Computed Debye temperature, volume per atom, Poisson's ratio and elastic constant C11, crystals of space group Fd-3m

Below are 16 crystals of space group Fd-3m with their Debye temperature, volume per atom, Poisson's ratio and elastic constant C11, all calculated with PBE using the unnamed code.

| crystal | elastic Debye temperature (K) | volume per atom (Å³) | Poisson's ratio | C11 (GPa) |
|---|---|---|---|---|
| Si3N4 | 1275.78 | 8.44 | 0.1707 | 513 |
| AgPO3 | 565.42 | 10.02 | 0.3163 | 287 |
| Ge3N4 | 755.06 | 10.26 | 0.2024 | 347 |
| Ni | 445.15 | 11.48 | 0.3026 | 255 |
| Co | 456.72 | 11.51 | 0.3103 | 278 |
| VAgO3 | 345.17 | 12.39 | 0.3980 | 165 |
| Hf3N4 | 422.37 | 13.41 | 0.3067 | 313 |
| CsSe2O6 | 543.14 | 13.68 | 0.2011 | 226 |
| Zr3N4 | 537.40 | 13.73 | 0.3173 | 288 |
| AgSbO3 | 420.71 | 14.18 | 0.2871 | 194 |
| AgNbO3 | 404.14 | 14.54 | 0.3163 | 171 |
| TaAgO3 | 377.89 | 14.59 | 0.2990 | 190 |
| Rh | 353.66 | 15.10 | 0.3268 | 280 |
| Pd | 286.28 | 16.24 | 0.3462 | 197 |
| SnS2 | 278.19 | 24.47 | 0.2310 | 60 |
| SnSe2 | 202.90 | 28.18 | 0.2420 | 48 |

Crystals with a larger volume per atom mostly have a lower Debye temperature. The tendency does not hold for AgSbO3 against VAgO3. With a volume per atom of 14.18 Å³ against 12.39 Å³, AgSbO3 still has a Debye temperature of 420.71 K, which is higher than the 345.17 K of VAgO3. Compare CsSe2O6 with Ni as well. The volume per atom of CsSe2O6 is larger (13.68 Å³ versus 11.48 Å³), while its Debye temperature is higher (543.14 K versus 445.15 K), which is another exception. The 4 crystals that contain nitrogen have a mean Debye temperature of 747.65 K, the others one of 389.95 K.